# Crystals that contain chromium: maximum instantaneous d-shell moment, quasiparticle mass enhancement and Sommerfeld coefficient

Using w2dynamics 1.1.5 on the bands of Quantum ESPRESSO 7.5 at the PBEsol+DMFT level, we calculated the maximum instantaneous d-shell moment, quasiparticle mass enhancement and Sommerfeld coefficient of 15 crystals that contain chromium. The values are listed below. Each crystal structure was first relaxed with PBEsol, and the calculations were then performed on the relaxed structures. The DMFT results are for the paramagnetic state at 600 K. The mean atomic mass is determined by the formula and does not depend on the calculations.

```
crystal             max. instantaneous moment of a d shell (μB)  mass enhancement  mean atomic mass (u)  Sommerfeld coefficient γ (mJ/(K²·mol of atoms))
CrB (I4_1/amd)                                            1.861               1.2                  31.4                                              1.5
Cr3P4 (Immm)                                              1.958               1.3                  40.0                                              1.6
V8Cr (I4/mmm)                                             1.963               1.3                  51.1                                              4.5
Ti8Cr (I4/mmm)                                            1.993               1.3                  48.3                                              5.7
ZrCrMoN3 (Imm2)                                           2.006               1.4                  46.9                                              2.0
MnCrB2 (P2/c)                                             2.010               1.6                  32.1                                              3.3
Cr5Co (Cmmm)                                              2.056               2.0                  53.2                                              9.1
Cr5Ni (Cmmm)                                              2.084               1.4                  53.1                                              3.4
Cr3Pt2W3 (R32)                                            2.116               1.6                 137.2                                              5.4
Cr3Pt (Pm-3n)                                             2.125               1.6                  87.8                                              5.7
CrPt2W5 (P-4m2)                                           2.184               1.3                 170.2                                              3.3
MnCrGe (P6_3/mmc)                                         2.224               2.1                  59.9                                              6.3
Mn8Cr (I4/mmm)                                            2.227               2.1                  54.6                                             11.2
CrPt (P4/mmm)                                             2.559               2.8                 123.5                                             10.6
CrRh3 (Cu3Au type)                                        2.623               2.4                  90.2                                              7.5
```

Of the crystals in the table, CrRh3 has the largest maximum instantaneous d-shell moment (2.623 μB) and CrB the smallest maximum instantaneous d-shell moment (1.861 μB). If the crystals are compared in pairs, the one with the larger quasiparticle mass enhancement usually also has the larger maximum instantaneous d-shell moment. MnCrB2 and CrPt2W5 go against this tendency. The quasiparticle mass enhancement is larger for MnCrB2 (1.6) than for CrPt2W5 (1.3), whereas the maximum instantaneous d-shell moment of MnCrB2, 2.010 μB, is smaller than that of CrPt2W5, 2.184 μB.